## Calculated values of maximum shift of a host atom and outward shift of the neighbours for point defects in crystals that contain niobium

Calculations with SevenNet-0 in SevenNet supply the maximum shift of a host atom and outward shift of the neighbours of 14 point defects in crystals that contain niobium, and the table collects the results.

| crystal | crystal structure | defect | max. shift of a host atom (Å) | mean outward shift of neighbours (Å) |
|---|---|---|---|---|
| Ti3NbO8 | Cmmm | O vacancy (site 3 of 3), cell of 23 atoms | 0.33 | 0.260 |
| NbMo3As4 | Pm | As-on-Mo antisite (site 2 of 3), −1% biaxial strain in the (001) plane, cell of 32 atoms | 0.25 | 0.108 |
| Ba2YNbO6 | Fm-3m | Ba vacancy, cell of 29 atoms | 0.14 | 0.092 |
| TaNbN2 | P-6m2 | Nb-on-Ta antisite, cell of 36 atoms | 0.02 | 0.024 |
| ZrHf2NbO8 | Amm2 | Zr-on-Hf antisite, cell of 24 atoms | 0.05 | 0.019 |
| TaNbC2 | Pmm2 | Nb-on-Ta antisite, cell of 32 atoms | 0.02 | 0.015 |
| NbP | I4_1md | P-on-Nb antisite, cell of 36 atoms | 0.07 | -0.011 |
| Nb3Pt | Pm-3n | Nb vacancy, cell of 31 atoms | 0.12 | -0.013 |
| TaNb2C3 | P-3m1 | Ta-on-Nb antisite, cell of 24 atoms | 0.02 | -0.016 |
| Nb3WSi8 | Immm | Si vacancy (site 3 of 3), cell of 35 atoms | 0.14 | -0.025 |
| TaNbRu6 | P4/mmm | Ru-on-Ta antisite, cell of 32 atoms | 0.05 | -0.043 |
| NbCo2 | cubic Laves | Nb vacancy, cell of 23 atoms | 0.45 | -0.057 |
| TiNbH4 | R-3m | H vacancy (4-fold site), cell of 23 atoms | 0.32 | -0.068 |
| BaSrNb2O6 | P4/mmm | O vacancy (4-fold site), cell of 29 atoms | 0.08 | -0.079 |

The outward shift of the neighbours ranges from -0.079 Å for the O vacancy in BaSrNb2O6 up to 0.260 Å for the O vacancy in Ti3NbO8, so these two crystals mark the smallest and the largest outward shift of the neighbours in the table. For this set of crystals, the maximum shift of a host atom and the outward shift of the neighbours vary largely independently of one another.